### Table of band gap and mean nearest-neighbour distance for films that contain phosphorus

Listed here are 13 films that contain phosphorus together with their band gap and mean nearest-neighbour distance, as calculated in CP2K 2026.2 at the PBE level.

```
crystal           crystal structure                     film  band gap (eV)  mean nearest-neighbour distance (Å)
Al2GaAs2P(11-20)               P3m1                    4.0 Å           1.95                               2.3709
Li4PCl(11-20)                  R-3m                    8.4 Å           1.46                               2.3916
InBP2(11-20)                    R3m                    3.6 Å           1.17                               2.0522
In2AsP(110)                       –    9 Å, P at the surface           0.81                               2.5928
Cd4AsPCl2(11-20)                  –   9 Å, As at the surface           0.75                               2.5499
Ge6P2N4O3(110)                    –    9 Å, P at the surface           0.60                               1.8533
W3SbP2(100)                       –   9 Å, Sb at the surface           0.00                               2.5303
TaNbAsP(010)                   Imm2                   10.2 Å           0.00                               2.5369
CoWP(010)                      Pnma                    3.8 Å           0.00                               2.2979
WP2(010)                     Cmc2_1                   22.2 Å           0.00                               2.2858
Ga2In3P5(110)                     –  10 Å, Ga at the surface           0.00                               2.6042
LiCdNi2P2(100)                    –   8 Å, Cd at the surface           0.00                               2.3564
W3P2N(100)                        –    9 Å, N at the surface           0.00                               2.2239
```

The mean nearest-neighbour distance ranges from 1.8533 Å for Ge6P2N4O3(110) to 2.6042 Å for Ga2In3P5(110). No clear trend links the mean nearest-neighbour distance to the band gap among these crystals.